**Films with (10-10) faces that contain fluorine compared by band gap and surface energy**

For 8 films with (10-10) faces that contain fluorine, the table gives band gap and surface energy. Everything in it was computed with PBEsol in VASP.

| crystal | crystal structure | film | band gap (eV) | surface energy (J/m²) |
|---|---|---|---|---|
| LiAuF6(10-10) | R-3 | 5.8 Å | 0.72 | 0.54 |
| AlF3(10-10) | R-3c | 4.3 Å | 6.40 | 0.66 |
| YF3(10-10) | P-3m1 | 10.2 Å | 7.04 | 0.40 |
| Ag2F(10-10) | CdI2 type | 5.1 Å | 0.00 | 0.59 |
| Li2ZrF6(10-10) | P-31m | 8.6 Å | 6.84 | 0.28 |
| ZnSnF6(10-10) | R-3 | 6.0 Å | 2.45 | 0.51 |
| LuF3(10-10) | P-3m1 | 13.4 Å | 6.61 | 0.34 |
| LiAgF2(10-10) | R-3m | 5.1 Å | 1.26 | 0.41 |

Broadly, the crystals with a larger band gap are the ones with a lower surface energy, though there are exceptions. AlF3(10-10) and LiAuF6(10-10) go against it. The band gap of AlF3(10-10) is larger than that of LiAuF6(10-10) (6.40 eV and 0.72 eV), but the surface energy of AlF3(10-10) is higher: 0.66 J/m² compared with 0.54 J/m².